### Density and minimum optical phonon frequency of crystals of space group I4_1/a

The table below lists the density and minimum optical phonon frequency of 12 crystals of space group I4_1/a, all calculated with PET-MAD-S 1.6 in UPET 0.3.1.

| crystal | density (g/cm³) | min. optical phonon at Γ (cm⁻¹) |
|---|---|---|
| LiAlH4 | 1.18 | 85.8 |
| Cu2PdO4 | 6.85 | 122.6 |
| NbO2 | 5.90 | 57.3 |
| ZnMoO4 | 5.56 | -42.2 |
| LaNbO4 | 5.79 | 78.4 |
| Cu2PtO4 | 8.55 | 104.9 |
| CaMoO4 | 4.26 | 111.8 |
| MgMoO4 | 4.67 | 90.3 |
| NaAlH4 | 1.31 | 122.2 |
| Li4AsH | 1.88 | 98.1 |
| Li4NF | 1.74 | 139.3 |
| ZrGeO4 | 6.03 | 164.5 |

The minimum optical phonon frequency is highest for ZrGeO4 (164.5 cm⁻¹) and lowest for ZnMoO4 (-42.2 cm⁻¹). In this table the minimum optical phonon frequency and the density show no clear relation to each other. A similar minimum optical phonon frequency does not guarantee a similar density. Cu2PdO4 and NaAlH4 sit at 122.6 cm⁻¹ and 122.2 cm⁻¹, yet their density values are 6.85 g/cm³ and 1.31 g/cm³. Among the 3 crystals that contain molybdenum, the minimum optical phonon frequency averages 53.3 cm⁻¹, while the other crystals average 108.1 cm⁻¹.

In the phonon table, a negative frequency is how an imaginary frequency is listed. An imaginary frequency means that the structure is not stable in this form.